## Crystals that contain tungsten: Fermi velocity, net spin moment per atom and density of states near the Fermi level

This table gives calculated Fermi velocity, net spin moment per atom and density of states near the Fermi level for 6 crystals that contain tungsten. The calculations used r2SCAN and were run in VASP 6.6.1. All structures had been relaxed with PBEsol before these calculations. The mean atomic mass is not a calculated result. It follows from the formula.

```
crystal            mean Fermi velocity (×10⁵ m/s)  net moment per atom (μB)  mean atomic mass (u)  DOS within 0.2 eV of the Fermi level (states/eV per atom)
Mn2AlW (Heusler)                            2.185                     0.926                  80.2                                                        1.2
MnW (Cmmm)                                  4.869                     0.820                 119.4                                                        0.8
Fe3W (Cu3Au type)                           3.581                     0.966                  87.8                                                        0.6
Zn2FeW (P4/mmm)                             5.271                     0.713                  92.6                                                        0.4
CrWN2 (R-3m)                                5.718                     0.734                  66.0                                                        0.4
Co2WSi (Heusler)                            3.672                     0.977                  82.4                                                        0.4
```

The range of Fermi velocity runs from 2.185 ×10⁵ m/s for Mn2AlW up to 5.718 ×10⁵ m/s for CrWN2. Where the net spin moment per atom is larger, the Fermi velocity is usually lower. Co2WSi and Mn2AlW go against this. Co2WSi has the larger net spin moment per atom (0.977 μB against 0.926 μB), yet its Fermi velocity is higher (3.672 ×10⁵ m/s against 2.185 ×10⁵ m/s).